### Minimum direct gaps across a set of crystals that contain tellurium

The following table summarises calculated minimum direct gaps for 8 crystals that contain tellurium, obtained with HSE12 in VASP. The crystal structures used here had been relaxed beforehand with HSE06. The mean atomic mass given in the table is not a calculated result but follows directly from the chemical formula.

```
crystal             mean atomic mass (u)  minimum direct gap (eV)
Ge2Bi2Te5 (Cm)                       133                    0.671
AuSbTe (C2/c)                        149                    0.981
In2CuAgTe2Se2 (C2)                   102                    1.120
GeTe (R3m)                           100                    1.123
AgInTe2 (I-42d)                      119                    1.252
ZnAlSbTe (R3m)                        85                    2.270
Ga2TeSe2 (P1)                         85                    2.318
Al2TeSe2 (P1)                         68                    3.308
```

Of the crystals listed, Al2TeSe2 has the largest minimum direct gap (3.308 eV), while the smallest minimum direct gap belongs to Ge2Bi2Te5 (0.671 eV). Sorting the crystals by minimum direct gap reveals a general tendency for the mean atomic mass to be lower where the minimum direct gap is larger.

Comparing AuSbTe with Ge2Bi2Te5 shows a departure from the tendency: AuSbTe has the larger minimum direct gap (0.981 eV versus 0.671 eV) but the higher mean atomic mass (149 u versus 133 u). Averaged over the 3 crystals that contain selenium, the minimum direct gap is 2.249 eV, compared with 1.259 eV for the others.